Computed electron affinity, band gap and ionisation energy of films that contain barium

The table below lists the electron affinity, band gap and ionisation energy of 9 films that contain barium, calculated with HSE06 in VASP. Before these calculations, the structures had been relaxed with PBE.

| crystal | crystal structure | film | electron affinity (eV) | band gap (eV) | ionisation energy (eV) |
|---|---|---|---|---|---|
| BaSrMg4N4(110) | – | 11 Å, Sr at the surface | 3.0 | 0.46 | 3.459 |
| Ba3Zn2As4(010) | C2/m | 9.0 Å | 2.7 | 0.54 | 3.238 |
| BaCd2TeC(11-20) | P3m1 | 8.8 Å | 3.0 | 1.20 | 4.191 |
| BaZrS3(100) | Pnma | 10.8 Å | 4.5 | 1.83 | 6.342 |
| Ba2ScTaS6(11-20) | R-3 | 7.1 Å | 4.2 | 2.34 | 6.527 |
| Ba2S3(110) | I4_1md | 8.6 Å | 1.6 | 3.11 | 4.737 |
| Ba2TiO4(001) | I4/mmm | 13.5 Å | 1.0 | 3.17 | 4.146 |
| Ba2LaNbO6(010) | C2/m | 12.3 Å | 2.2 | 3.65 | 5.887 |
| BaF2(111) | fluorite | 14.5 Å | 1.0 | 7.77 | 8.741 |

The smallest band gap belongs to BaSrMg4N4(110), at 0.46 eV. The largest belongs to BaF2(111), at 7.77 eV. Looking down the columns, the crystals with the larger electron affinity usually have the smaller band gap. Ba2ScTaS6(11-20) and Ba3Zn2As4(010) go against this. The electron affinity of Ba2ScTaS6(11-20) is larger (4.2 eV against 2.7 eV), but its band gap is larger than that of Ba3Zn2As4(010) (2.34 eV against 0.54 eV).